## Computed values of density, lattice parameter a and band gap for crystals of space group Aem2 that contain sulfur

The table below lists the density, lattice parameter a and band gap of 12 crystals of space group Aem2 that contain sulfur, as calculated with PBEsol in VASP. The mean atomic mass is included for reference. It is fixed by the formula and does not come from the calculations.

```
crystal	mean atomic mass (u)	density (g/cm³)	a (Å)	band gap (eV)
Hg4Te2SeS	146.07	7.90	8.87	0.0
GaAuTeS	106.59	7.09	8.21	0.0
GaCuHg2S4	82.84	6.38	7.99	0.0
GaAgTeS	84.31	5.55	8.40	0.0
Ag2GePbS4	77.98	5.46	7.14	0.0
GaCuTeS	73.23	5.43	7.97	0.0
Ag2SiPbS4	72.41	5.32	6.97	0.3
Cu2ZnSnS4	54.93	4.65	7.65	0.0
Zn2GaAgS4	54.57	4.51	7.66	0.7
LiGaTeS	59.08	4.04	8.43	0.9
ZnGa2S4	47.58	3.88	7.43	2.0
Mg2AlAgS4	38.96	2.99	7.84	1.6
```

The highest density in the table is found for Hg4Te2SeS, at 7.90 g/cm³, and the lowest density for Mg2AlAgS4, at 2.99 g/cm³. If the crystals are compared pairwise, the one with the higher mean atomic mass mostly also has the higher density.

The trend does not hold for GaAgTeS and GaCuHg2S4: although GaAgTeS has the higher mean atomic mass of the two (84.31 u against 82.84 u), its density of 5.55 g/cm³ is lower than the 6.38 g/cm³ of GaCuHg2S4. It may be asked why GaAgTeS is less dense than GaCuHg2S4 despite its heavier atoms. The answer lies in the volume per atom, which is 25.2 Å³ for GaAgTeS and 21.6 Å³ for GaCuHg2S4. Density being mass per volume, the larger volume decides the comparison.